Below are 10 sheets that contain molybdenum. Their density of states near the Fermi level and work function come from calculations with LDA, run in GPAW. The atomic positions and cell shapes had already been relaxed with PBE+D3(BJ). The present calculations start from those structures.

| crystal | form | DOS within 0.2 eV of the Fermi level (states/eV per atom) | work function (eV) |
|---|---|---|---|
| ReMoSe2S2 | 2 layers | 0.444 | 4.51 |
| ReMo2S6 | single layer | 0.492 | 4.52 |
| ReMoSe4 | single layer | 0.437 | 4.55 |
| MoTe2 | 2 layers | 0.322 | 4.68 |
| ReMoS4 | single layer | 0.509 | 4.75 |
| WMoTe2S2 | 2 layers | 0.351 | 5.08 |
| TaMoSe4 | 3 layers | 0.588 | 5.70 |
| TaWMoS6 | 2 layers | 0.360 | 6.11 |
| VMoS4 | single layer | 0.547 | 6.17 |
| MoSnS4 | 2 layers | 0.380 | 6.19 |

For the work function, the two ends of the range are MoSnS4 and ReMoSe2S2. MoSnS4 sits at the top with 6.19 eV, and ReMoSe2S2 sits at the bottom with 4.51 eV. Put the work function column next to the density of states near the Fermi level column and no pattern appears. In this set there is no clear link between them. It helps to look at a subset. Among the crystals, 4 contain rhenium. Their mean work function is 4.58 eV, against 5.66 eV for the remaining ones. TaWMoS6 and VMoS4 have nearly the same work function, 6.11 eV and 6.17 eV. Their values of density of states near the Fermi level, however, differ clearly: 0.360 states/eV per atom against 0.547 states/eV per atom.